### Computed longitudinal speed of sound, shear modulus, elastic constant C12 and volume per atom for crystals of three elements

The table below lists the longitudinal speed of sound, shear modulus, elastic constant C12 and volume per atom of 20 crystals of three elements, all calculated with MACE-MPA-0 in MACE 0.3.16.

| crystal | longitudinal speed of sound (km/s) | shear modulus (GPa) | C12 (GPa) | volume per atom (Å³) |
|---|---|---|---|---|
| Na5Sr2As3 (I4/mmm) | 3.8 | 14 | 19.0 | 28.06 |
| Cd3Te2S (I-4m2) | 3.3 | 13 | 20.4 | 32.89 |
| AlInBi2 (R3m) | 2.7 | 11 | 26.2 | 36.17 |
| Ga2In5Sb7 (R3m) | 3.5 | 19 | 29.4 | 34.31 |
| HoScSb2 (R-3m) | 4.1 | 39 | 32.1 | 27.42 |
| Hg2TeSe (P3m1) | 2.7 | 13 | 33.1 | 34.06 |
| LaMgSi (I4_1md) | 4.9 | 32 | 34.7 | 25.41 |
| Mg4Se3S (Pm-3m) | 5.7 | 44 | 35.5 | 20.08 |
| RbOs2S6 (Fd-3m) | 4.3 | 25 | 48.4 | 23.52 |
| Zn3CdO4 (P-4m2) | 5.2 | 32 | 63.8 | 13.45 |
| ScGaN2 (P4/mmm) | 7.9 | 111 | 67.9 | 10.82 |
| ZrNbSi (P3m1) | 4.5 | 18 | 68.1 | 19.45 |
| LaGdSi4 (I-4m2) | 5.1 | 42 | 72.0 | 20.35 |
| VSi2B (R3m) | 6.9 | 39 | 117.1 | 11.87 |
| Co4AgPd3 (R-3m) | 5.1 | 71 | 126.2 | 13.73 |
| ScInO3 (R32) | 6.8 | 70 | 133.6 | 12.65 |
| Hf3TaC4 (Pm-3m) | 6.8 | 223 | 147.0 | 12.16 |
| NiPdSi (P3m1) | 5.0 | 40 | 161.3 | 13.49 |
| TaCo6Mo (P4/mmm) | 6.0 | 122 | 173.8 | 11.89 |
| TaW2N3 (P-62c) | 6.4 | 164 | 369.5 | 10.15 |

Crystals with a higher elastic constant C12 tend to have a smaller volume per atom, though there are exceptions. Counterexample: NiPdSi, elastic constant C12 161.3 GPa, volume per atom 13.49 Å³, against ScGaN2, elastic constant C12 67.9 GPa, volume per atom 10.82 Å³. The elastic constant C12 is higher for NiPdSi, the volume per atom larger. The table spans elastic constant C12 values from 19.0 GPa for Na5Sr2As3 up to 369.5 GPa for TaW2N3.